## Electron affinity, minimum direct gap and ionisation energy of films that contain sulfur, computed values

The table below lists the electron affinity, minimum direct gap and ionisation energy of 9 films that contain sulfur, all calculated with PBE in VASP 6.6.1. Before these calculations, all structures were relaxed with r2SCAN.

| crystal | crystal structure | film | electron affinity (eV) | minimum direct gap (eV) | ionisation energy (eV) |
|---|---|---|---|---|---|
| AlCuS2(110) | I-42d | 3.7 Å | 3.2 | 2.866 | 5.888 |
| CdZnS2(11-20) | R3m | 11.8 Å | 4.1 | 1.846 | 5.962 |
| BaNa2S2(11-20) | P-3m1 | 13.6 Å | 1.9 | 2.522 | 4.375 |
| PbSbS2Br(100) | C2/m | 6.8 Å | 4.8 | 0.617 | 5.130 |
| Zr2HfS6(11-20) | P-3m1 | 4.7 Å | 4.8 | 0.629 | 5.180 |
| Tl3AsSe2S(010) | Cm | 4.8 Å | 2.6 | 1.955 | 4.499 |
| MgCdSeS(11-20) | P3m1 | 6.3 Å | 3.7 | 2.416 | 6.120 |
| ZrSO(101) | P4/nmm | 9.3 Å | 4.0 | 1.403 | 5.397 |
| GaCuS2(110) | I-42d | 11.3 Å | 3.9 | 1.389 | 5.333 |

Of all the crystals in the table, MgCdSeS(11-20) shows the highest ionisation energy (6.120 eV) and BaNa2S2(11-20) the lowest (4.375 eV). The ionisation energy and the electron affinity show no clear relation to each other in this table.